## Calculated density, effective electron mass and band gap of crystals of space group P4mm

The table below gives calculated values of the density, effective electron mass and band gap for 8 crystals of space group P4mm. All calculations used r2SCAN+rVV10 as implemented in the unnamed code.

| crystal | density (g/cm³) | electron mass (mₑ) | band gap (eV) |
|---|---|---|---|
| ZrCdBr2O2 | 5.79 | 0.42 | 2.104 |
| Cu2Bi2SeSO2 | 8.69 | 0.26 | 0.721 |
| CaSnO2 | 4.60 | 0.32 | 1.988 |
| ZnSnO2 | 5.38 | 0.50 | 1.763 |
| MgSn3O4 | 5.31 | 0.47 | 1.163 |
| Sr2ZrHfO6 | 6.40 | 0.58 | 4.055 |
| Sr2ZrSnO6 | 5.82 | 0.34 | 3.494 |
| MgPbO2 | 6.24 | 0.42 | 2.184 |

Cu2Bi2SeSO2 shows the highest density in the set, 8.69 g/cm³, and CaSnO2 the lowest, 4.60 g/cm³. Within this set, the band gap shows no evident dependence on the density. Of the crystals in the table, 4 contain tin. Their mean density is 5.28 g/cm³, whereas that of the others is 6.78 g/cm³. Some of these crystals exist only on paper, and calculations of this kind cannot tell whether all of them can be made.